# Effective electron mass and band gap of single layers

For 6 single layers, the table gives the effective electron mass and band gap as calculated with PBE using VASP.

\begin{tabular}{lrr}
\hline
crystal & electron mass (mₑ) & band gap (eV) \\
\hline
GeBi2Te3Se & 0.101 & 0.63 \\
CuBr & 0.417 & 1.56 \\
Bi4TeS5 & 0.142 & 1.04 \\
AuCl & 2.550 & 2.38 \\
Sb8Te7S5 & 0.145 & 0.79 \\
HfSe2 & 0.332 & 0.63 \\
\hline
\end{tabular}

As a rule, the band gap is larger where the effective electron mass is larger, with some exceptions. HfSe2 has a larger effective electron mass than Bi4TeS5 (0.332 mₑ against 0.142 mₑ). Its band gap, at 0.63 eV, is nevertheless smaller than the 1.04 eV of Bi4TeS5. A mean band gap of 0.82 eV holds for the 3 crystals that contain tellurium, and one of 1.52 eV for the others.